The values of Debye temperature, volume per atom and longitudinal speed of sound shown here for 7 crystals of space group R3 were obtained from calculations with MACE-MPA-0, run in MACE.

```
crystal,elastic Debye temperature (K),volume per atom (Å³),longitudinal speed of sound (km/s)
Sc2AlGaO6,662,10.5,8.235
Mg2ZrHfO6,511,11.9,6.399
LuAl2InO6,540,10.5,6.276
GdGa3O6,440,11.1,5.843
BaCo2AsPO8,395,13.4,5.010
Ta2PbO6,342,14.0,4.196
Ag6AsPO6,213,14.4,3.577
```

Crystals with a higher longitudinal speed of sound tend to have a higher Debye temperature as well, though not in every case. The comparison of Mg2ZrHfO6 with LuAl2InO6 runs against the tendency: the longitudinal speed of sound of Mg2ZrHfO6 is higher (6.399 km/s against 6.276 km/s), whereas its Debye temperature is lower (511 K against 540 K). In Debye temperature, the table spans from Ag6AsPO6, at 213 K, up to Sc2AlGaO6, at 662 K.